Listed below are 12 point defects in crystals that contain gold together with their distance to the site's neighbours and change in volume per atom. Each value comes from a calculation with PET-OMat-S in UPET.

```
crystal     crystal structure                      defect  mean distance to neighbours (Å)  change in volume (%)
Au2PbP2                  Cmcm  Sn-doped, cell of 30 atoms                            2.563                  4.04
BeAu                    P2_13                    12.5% In                            2.781                  3.35
Zn5Au                   P-62m                      20% Al                            2.820                  3.03
AlNi2AuSb2                R3m  Pb-doped, cell of 24 atoms                            2.620                  0.94
Cu3Au3Sn2                Amm2                    8.33% Zn                            2.914                 -0.18
FeAuPd6                P4/mmm  Pt-doped, cell of 32 atoms                            2.806                 -0.50
AuSn                NiAs type                    6.25% Ti                            2.781                 -0.77
HfAu2                  I4/mmm   V-doped, cell of 27 atoms                            2.907                 -1.13
MgAu2Sn2Pb                R3m  In-doped, cell of 24 atoms                            3.226                 -1.14
YAuGe                  P6_3mc  Zr-doped, cell of 24 atoms                            3.204                 -1.28
In2CoAu2                 P3m1  Cu-doped, cell of 30 atoms                            2.836                 -1.30
Au                        fcc                    12.5% Co                            2.903                 -3.61
```

The distance to the site's neighbours and the change in volume per atom mostly move in opposite directions. A crystal with a larger distance to the site's neighbours usually has a smaller change in volume per atom. One exception: Cu3Au3Sn2 with 8.33% Zn has a larger distance to the site's neighbours than Cu-doped In2CoAu2 (2.914 Å against 2.836 Å), while the change in volume per atom of Cu3Au3Sn2 with 8.33% Zn is larger (-0.18 % against -1.30 %).

The largest change in volume per atom in the table belongs to Sn-doped Au2PbP2 (4.04 %), and the smallest belongs to Au with 12.5% Co (-3.61 %). Two crystals with nearly equal distance to the site's neighbours are Zn5Au with 20% Al (2.820 Å) and Cu-doped In2CoAu2 (2.836 Å). Their change in volume per atom still differs clearly: 3.03 % for Zn5Au with 20% Al, -1.30 % for Cu-doped In2CoAu2.